Computed values of mean nearest-neighbour distance, elastic constant C11 and formation energy for crystals that contain calcium

In the following table I have gathered the mean nearest-neighbour distance, elastic constant C11 and formation energy of 15 crystals that contain calcium, which were obtained from PBEsol calculations carried out in VASP.

| crystal | structure | mean nearest-neighbour distance (Å) | C11 (GPa) | formation energy (eV/atom) |
|---|---|---|---|---|
| Ca2TiSiO6 | P4/mmm | 1.9638 | 365 | −3.09 |
| CaGe2PbO6 | Fm-3m | 2.0543 | 309 | −1.88 |
| CaGaSiH | P3m1 | 2.0658 | 164 | −0.43 |
| CaHfN2 | P4/nmm | 2.1034 | 146 | −1.55 |
| CaWO3 | cubic perovskite | 2.1308 | 435 | −2.37 |
| CaTaO3 | cubic perovskite | 2.1587 | 429 | −2.88 |
| SrCaNb2O6 | P4/mmm | 2.1593 | 395 | −2.92 |
| CaZnO2 | P-6m2 | 2.1634 | 143 | −2.09 |
| Ba2CaTeO6 | Fm-3m | 2.1779 | 228 | −2.50 |
| Ca2ZrSnO6 | P4/mmm | 2.1909 | 276 | −2.73 |
| CaClF | P4/nmm | 2.5357 | 108 | −3.23 |
| CaSi2 | P4_132 | 2.5907 | 76 | −0.38 |
| CaYPS | P4/mmm | 2.8028 | 143 | −1.89 |
| Ca2Ge | antifluorite | 3.0820 | 83 | −0.61 |
| BaCa2Sb2 | P-3m1 | 3.2115 | 56 | −1.06 |

The mean nearest-neighbour distance and the elastic constant C11 appear to be inversely linked, since a larger mean nearest-neighbour distance generally comes with a lower elastic constant C11 in this set. SrCaNb2O6 does not follow this trend, however: its mean nearest-neighbour distance is larger than that of CaGaSiH (2.1593 Å against 2.0658 Å), yet its elastic constant C11, 395 GPa, is higher than the 164 GPa of CaGaSiH. The same kind of deviation also appears for CaWO3 and Ca2TiSiO6. Although CaWO3 has the larger mean nearest-neighbour distance, with 2.1308 Å compared to 1.9638 Å for Ca2TiSiO6, its elastic constant C11 is higher, at 435 GPa against 365 GPa.